Films that contain germanium and their ionisation energy, electron affinity and band gap

Listed here are 13 films that contain germanium together with their ionisation energy, electron affinity and band gap. The calculations used LAK as implemented in VASP. The calculations start from structures already relaxed with r2SCAN.

| crystal | crystal structure | film | ionisation energy (eV) | electron affinity (eV) | band gap (eV) |
|---|---|---|---|---|---|
| Li2GeO3(100) | Cmc2_1 | 14.5 Å | 6.57 | 1.948 | 4.623 |
| BaGeO3(001) | P2_12_12_1 | 12.8 Å | 5.47 | 1.393 | 4.082 |
| SiGeO4(010) | Pc | 21.2 Å | 8.35 | 4.872 | 3.479 |
| Al4GeO8(001) | C2/m | 15.2 Å | 6.90 | 3.965 | 2.938 |
| MgGeO3(001) | Pnma | 9.9 Å | 7.16 | 4.460 | 2.703 |
| GeO2(100) | Pbcn | 8.6 Å | 8.84 | 6.225 | 2.613 |
| Li2GePbS4(100) | I-42m | 16.2 Å | 6.62 | 4.272 | 2.343 |
| Si5Ge(100) | Imm2 | 5.8 Å, H-capped | 5.05 | 3.015 | 2.040 |
| Ge2SnO6(001) | C2/c | 10.6 Å | 7.53 | 5.613 | 1.917 |
| Ge6TeSe5(010) | Cm | 11.9 Å | 5.07 | 4.030 | 1.038 |
| Ge2SnTe2Se(11-20) | P3m1 | 6.3 Å | 4.96 | 4.125 | 0.839 |
| GeTe(11-20) | R3m | 8.4 Å | 4.74 | 3.978 | 0.764 |
| Mg2Ge(311) | antifluorite | 17.3 Å | 3.82 | 3.644 | 0.180 |

Ionisation energy ranges from 3.82 eV for Mg2Ge(311) up to 8.84 eV for GeO2(100). On the whole, ionisation energy follows electron affinity: where the electron affinity is larger, the ionisation energy tends to be higher. Compare Ge2SnTe2Se(11-20) with Li2GeO3(100). Ge2SnTe2Se(11-20) has the larger electron affinity, 4.125 eV against 1.948 eV, and still its ionisation energy of 4.96 eV is lower than the 6.57 eV of Li2GeO3(100). The mean ionisation energy is 7.26 eV among the 7 crystals that contain oxygen and 5.04 eV among the others.